## Calculated distance to the site's neighbours and change in volume per atom of point defects in crystals that contain titanium

The entries in the table are the distance to the site's neighbours and change in volume per atom of 17 point defects in crystals that contain titanium, computed with MACE-MPA-0 in MACE.

| crystal | crystal structure | defect | mean distance to neighbours (Å) | change in volume (%) |
|---|---|---|---|---|
| ZrHf2Ti3N6 | P2/m | 8.33% S | 2.43 | 3.5 |
| TiAl2O5 | Cmcm | Sn-doped, cell of 48 atoms | 2.07 | 2.3 |
| NaTi2BiO6 | R3 | In-doped, cell of 40 atoms | 2.11 | 2.1 |
| TiSiGe | Fdd2 | 8.33% Zr | 2.79 | 1.2 |
| TiTa2NbAl12 | Pmmm | Sc-doped, cell of 32 atoms | 2.84 | 1.1 |
| TiTa3Al2C2 | P3m1 | B-doped, cell of 32 atoms | 2.22 | 0.9 |
| TiAlRu2 | P4/mmm | 6.25% Ag | 2.73 | 0.9 |
| Ti2Pt2SiGe | R3m | Sc-doped, −0.8% biaxial strain in the (0001) plane, cell of 24 atoms | 2.85 | 0.6 |
| Hf3Ti3O | Cm | 16.7% Zr | 2.30 | 0.6 |
| TiNb2CN2 | I4mm | 10% O | 2.30 | 0.4 |
| TiAl4Cu | I-4m2 | Pt-doped, cell of 24 atoms | 2.78 | 0.4 |
| Zr2HfTiSi4 | Pm | Sc-doped, cell of 32 atoms | 2.73 | -0.1 |
| Ti2CN | P4/mmm | W-doped, cell of 32 atoms | 2.14 | -0.1 |
| TiMoC | P3m1 | N-doped, cell of 27 atoms | 2.11 | -0.3 |
| TiAlCu2 | Heusler | Mn-doped, cell of 32 atoms | 2.61 | -0.3 |
| TiCoSb | R3m | Te-doped, −2% biaxial strain in the (111) plane, cell of 24 atoms | 2.51 | -0.6 |
| Ti3Al2Mo3C4 | P3m1 | 16.7% Mn | 1.94 | -1.5 |

The distance to the site's neighbours ranges from 1.94 Å for Ti3Al2Mo3C4 with 16.7% Mn to 2.85 Å for Sc-doped Ti2Pt2SiGe. No clear trend links the change in volume per atom to the distance to the site's neighbours among the entries listed. If we separate the 3 crystals that contain silicon from the others, their mean distance to the site's neighbours is 2.79 Å against 2.36 Å.